The table below collects the densities of states near the Fermi level for 10 crystals that contain tantalum, computed with PBEsol in SIESTA. One thing to keep in mind is that the structures were relaxed beforehand with a different method, r2SCAN. As for the mean atomic mass, that's read straight off the formula rather than computed.

```
crystal	structure	mean atomic mass (u)	DOS within 0.2 eV of the Fermi level (states/eV per atom)
ZrTa2N3	P-3m1	83	0.37
HfTa2NbN4	Pmm2	86	0.41
Ta2V2CN	P3m1	82	0.44
ZrHf2TaSi4	Pmm2	93	0.45
HfTaGe	I4/mmm	144	0.45
TaNb4Mo5	P4/mmm	103	0.65
Ta8Au	I4/mmm	183	0.76
TiTa2Ru3	P4/mmm	119	0.92
TaNb6	I4/mmm	105	1.54
Ti2Ta3	I4/mmm	128	1.94
```

Nothing in the table has a density of states near the Fermi level above that of Ti2Ta3, 1.94 states/eV per atom, or below that of ZrTa2N3, 0.37 states/eV per atom. Broadly, crystals with a higher mean atomic mass also have a higher density of states near the Fermi level, though not every pair follows this.

One exception is HfTaGe against TaNb6: HfTaGe has the higher mean atomic mass (144 u against 105 u), yet its density of states near the Fermi level is lower, 0.45 states/eV per atom against 1.54 states/eV per atom. Split the table into the 3 crystals that contain nitrogen and the others, and the mean density of states near the Fermi level is 0.41 states/eV per atom for the first group and 0.96 states/eV per atom for the second. A pair worth pointing out is TaNb4Mo5 and TaNb6, whose mean atomic mass is nearly equal at 103 u and 105 u while their density of states near the Fermi level clearly isn't, at 0.65 states/eV per atom and 1.54 states/eV per atom. Whether all of these crystals can be made is not something these calculations show, and some are known only on paper.